**Computed volume per atom and transverse speed of sound for a set of crystals of space group Pm**

We collect here the volume per atom and transverse speed of sound of 16 crystals of space group Pm. Each value was computed with MACE-MPA-0 using MACE 0.3.16.

| crystal | volume per atom (Å³) | transverse speed of sound (km/s) |
|---|---|---|
| Mg2In2HgPb | 25.4 | 0.859 |
| NiAg11Sn3Sb | 19.0 | 1.356 |
| Cd8Te3Se2S3 | 30.9 | 1.643 |
| NiAg2PtSi4 | 17.1 | 1.918 |
| Si4Ge3SnPb3C5 | 18.0 | 2.038 |
| AlGa2InSb3P | 28.9 | 2.219 |
| CoPtSi | 13.0 | 2.258 |
| HfW3Si3Ge | 15.2 | 2.358 |
| Mg4TeS3 | 25.8 | 2.523 |
| Al4CoNiPt2 | 13.5 | 2.631 |
| ZrTa2NbSi3Ge | 16.8 | 2.735 |
| Ni3PtSi3Ge | 13.3 | 2.877 |
| NiPdRu2Si4 | 13.7 | 3.462 |
| Ta2NbV2CrC4 | 11.4 | 3.539 |
| Ni3RuSi4 | 12.6 | 3.593 |
| Si2SnN4 | 12.4 | 3.873 |

Across the table, the transverse speed of sound is highest for Si2SnN4 and lowest for Mg2In2HgPb. The two values are 3.873 km/s and 0.859 km/s. The data show a tendency for the volume per atom and the transverse speed of sound to move in opposite directions. A crystal with a larger volume per atom mostly has a lower transverse speed of sound. The trend does not hold for Mg4TeS3 relative to NiAg2PtSi4. The volume per atom is larger for Mg4TeS3 (25.8 Å³) than for NiAg2PtSi4 (17.1 Å³). The transverse speed of sound of Mg4TeS3 (2.523 km/s) is nonetheless higher than that of NiAg2PtSi4 (1.918 km/s). With 25.4 Å³ and 25.8 Å³, the volumes per atom of Mg2In2HgPb and Mg4TeS3 are close. Their transverse speeds of sound of 0.859 km/s and 2.523 km/s are not.